The table below lists the Debye temperature and mean nearest-neighbour distance of 9 crystals that contain tantalum. All values were calculated with PET-OMAD-S in UPET 0.3.1.

```
crystal     structure  elastic Debye temperature (K)  mean nearest-neighbour distance (Å)
TaGe        rock salt                          260.8                                2.598
TaNbW2           Pmmm                          266.8                                2.777
TaNbMo2          Cmmm                          297.9                                2.748
TiTa2N         P4/nmm                          323.4                                2.213
ZrTiTa2Si4         Pm                          462.2                                2.511
TaNbAl6          Amm2                          507.9                                2.701
ZrTaMoSi6          P2                          550.1                                2.559
TaNb5CN5         P3m1                          565.0                                2.165
TiTaNbN3         Amm2                          666.9                                2.172
```

There is a tendency in the table: where the Debye temperature is higher, the mean nearest-neighbour distance is usually smaller. It is a tendency, not a strict law, so some crystals may not follow it. One exception is given by TaNbMo2 and TaGe, with values of Debye temperature of 297.9 K and 260.8 K and values of mean nearest-neighbour distance of 2.748 Å and 2.598 Å. Here the crystal with the higher Debye temperature, TaNbMo2, has the larger mean nearest-neighbour distance. A second exception appears when we compare TaNbAl6 with TiTa2N. The Debye temperature of TaNbAl6 is 507.9 K, against 323.4 K for TiTa2N, yet its mean nearest-neighbour distance of 2.701 Å is larger than the 2.213 Å of TiTa2N. The mean nearest-neighbour distance spans a range from 2.165 Å for TaNb5CN5 up to 2.777 Å for TaNbW2. These are the smallest and largest values in the table.